Below are the distance to the site's neighbours and change in volume per atom for 11 point defects in crystals that contain phosphorus. I computed every value with PBEsol in Quantum ESPRESSO.

```
crystal     crystal structure                      defect  mean distance to neighbours (Å)  change in volume (%)
AlGa3PN3                 P3m1  Hg-doped, cell of 32 atoms                           2.2470                  1.69
CdSnSbP                   R3m   S-doped, cell of 28 atoms                           2.6202                  0.57
AlIn2P3                 P-3m1  Ga-doped, cell of 24 atoms                           2.5745                  0.21
Nb2AsP                     Cm                    16.7% Hf                           2.6237                  2.03
Nb2PN                P6_3/mmc                      25% Se                           2.7427                  2.33
Al2Ga3As4P                R3m                       25% S                           2.3836                 -0.58
BeSiP2                    R3m                       25% B                           2.0434                 -5.11
Ga3SbAsP                 P3m1                    16.7% Sn                           2.7446                  4.56
GaIn2P3                  P3m1  Pb-doped, cell of 36 atoms                           2.6939                  2.42
ZnSnP2                  I-42d  Ag-doped, cell of 32 atoms                           2.4257                 -1.37
BP                zinc blende  Si-doped, cell of 54 atoms                           2.0066                  0.28
```

On the whole the distance to the site's neighbours goes up with the change in volume per atom, with some exceptions. Hg-doped AlGa3PN3 and Ga-doped AlIn2P3 do not fit the trend: change in volume per atom 1.69 % against 0.21 %, yet distance to the site's neighbours 2.2470 Å against 2.5745 Å, so the distance to the site's neighbours of Hg-doped AlGa3PN3 is smaller.